We start with 7 films that contain germanium. Their electron affinity, minimum direct gap and ionisation energy were calculated with optB88-vdW in CP2K 2026.2, and the table shows the results. Before these calculations, the structures had been relaxed with another method, PBEsol.

| crystal | crystal structure | film | electron affinity (eV) | minimum direct gap (eV) | ionisation energy (eV) |
|---|---|---|---|---|---|
| SiGe2Sn(11-20) | R3m | 6.2 Å, H-capped | 3.237 | 1.55 | 4.589 |
| Si2Ge(100) | C2/m | 5.8 Å, H-capped | 3.450 | 1.65 | 5.097 |
| SrAlGeH(11-20) | P3m1 | 8.5 Å | 3.546 | 0.87 | 4.103 |
| SiGe(0001) | P6_3/mmc | 19.3 Å, H-capped | 3.870 | 0.87 | 4.736 |
| Ge2Sb2Te5(010) | Cm | 6.0 Å | 3.875 | 0.57 | 4.422 |
| Si2GeC(010) | Cm | 3.4 Å | 3.971 | 0.99 | 4.886 |
| TiGeO4(001) | P2_1/c | 7.4 Å | 4.928 | 1.88 | 6.805 |

At one end of the range is TiGeO4(001), whose minimum direct gap is largest in the table at 1.88 eV, and at the other end is Ge2Sb2Te5(010), whose minimum direct gap is smallest, at 0.57 eV. If you sort the table by ionisation energy, you will find that a higher ionisation energy generally means a larger minimum direct gap. Look at SiGe(0001) and SiGe2Sn(11-20) to see that the rule is not strict: SiGe(0001) has a higher ionisation energy (4.736 eV against 4.589 eV), but a smaller minimum direct gap (0.87 eV against 1.55 eV).